Density, density of states near the Fermi level and formation energy of crystals of space group Cmmm

We ran r2SCAN+SOC in the unnamed code on 7 crystals of space group Cmmm. What came out is the density, density of states near the Fermi level and formation energy you see in the table. Everything is calculated except the mean atomic mass. That one you read off the formula.

```
crystal  mean atomic mass (u)  density (g/cm³)  DOS within 0.2 eV of the Fermi level (states/eV per atom)  formation energy (eV/atom)
Zr3TaC4                  62.8              8.4                                                        0.2                     -1.0180
Zr3NbC4                  51.8              6.9                                                        0.2                     -0.9906
Zr3VC4                   46.6              6.4                                                        0.3                     -0.8344
Mo4C3                    60.0              8.9                                                        0.4                     -0.0611
TaNbMo4                 109.6             11.1                                                        0.4                     -0.1526
V5Au                     75.3              9.1                                                        0.9                     -0.0722
V5Al                     46.9              5.7                                                        0.9                     -0.1308
```

Now compare the formation energy with the density of states near the Fermi level. A higher formation energy mostly comes with a higher density of states near the Fermi level. The trend isn't perfect. Compare Mo4C3 with V5Al. Formation energy: -0.0611 eV/atom and -0.1308 eV/atom. Density of states near the Fermi level: 0.4 states/eV per atom and 0.9 states/eV per atom. So Mo4C3 has the higher formation energy, but its density of states near the Fermi level is lower. The formation energy runs from -1.0180 eV/atom for Zr3TaC4 up to -0.0611 eV/atom for Mo4C3.